The net spin moment per atom and band gap in the following table are calculated values. They were obtained with r2SCAN in the unnamed code for 7 crystals with the spinel structure. Note the two steps: the structures were relaxed with PBEsol, and the properties were calculated afterwards with a different method. You do not need a calculation for the mean atomic mass: it is determined by the formula alone.

```
crystal   mean atomic mass (u)  net moment per atom (μB)  band gap (eV)
Cr2CdS4                     49                       0.9           1.16
MnCr2O4                     32                       0.9           1.83
In2CuO4                     51                       0.1           0.00
Cr2CdTe4                   104                       0.9           0.00
In2NiS4                     60                       0.3           0.00
Cr2CdO4                     40                       0.9           2.04
Cr2CdSe4                    76                       0.9           0.85
```

On the whole, the band gap falls as the mean atomic mass rises: where the mean atomic mass is higher, the band gap is mostly smaller. Not every pair fits. Take Cr2CdSe4 (mean atomic mass 76 u, band gap 0.85 eV) and In2CuO4 (mean atomic mass 51 u, band gap 0.00 eV): Cr2CdSe4 has the higher mean atomic mass, yet its band gap is larger.